# Results table: electron affinity, band gap and ionisation energy of films with (110) faces

Below are 10 films with (110) faces with their electron affinity, band gap and ionisation energy, as calculated using VASP 6.6.1 with r2SCAN. Structures used here had been relaxed beforehand with PBEsol.

| crystal | crystal structure | film | electron affinity (eV) | band gap (eV) | ionisation energy (eV) |
|---|---|---|---|---|---|
| RbKCl2(110) | – | 9 Å, Rb at the surface | 0.8 | 5.2 | 5.915 |
| NaLiCl2(110) | P4/mmm | 10.7 Å | 0.8 | 6.2 | 7.076 |
| MgO(110) | rock salt | 7.4 Å | 2.3 | 2.5 | 4.791 |
| NbGaO4(110) | C2/m | 7.2 Å | 3.6 | 4.0 | 7.657 |
| InSb(110) | – | 12 Å, Sb at the surface | 3.9 | 0.8 | 4.726 |
| Al5In2N7(110) | – | 11 Å, In at the surface | 3.9 | 0.7 | 4.624 |
| ZrGeTe4(110) | Cmc2_1 | 7.7 Å | 4.2 | 0.7 | 4.919 |
| ZnSnSbAs(110) | – | 9 Å, As at the surface | 4.5 | 0.4 | 4.930 |
| GaAs(110) | zinc blende | 6.0 Å | 4.8 | 0.4 | 5.214 |
| Cd2As2O7(110) | – | 11 Å, O at the surface | 5.0 | 2.6 | 7.614 |

Where band gap is larger, electron affinity is usually smaller. Against the tendency, Cd2As2O7(110) shows a larger band gap than Al5In2N7(110) (2.6 eV vs. 0.7 eV), while its electron affinity is larger (5.0 eV vs. 3.9 eV).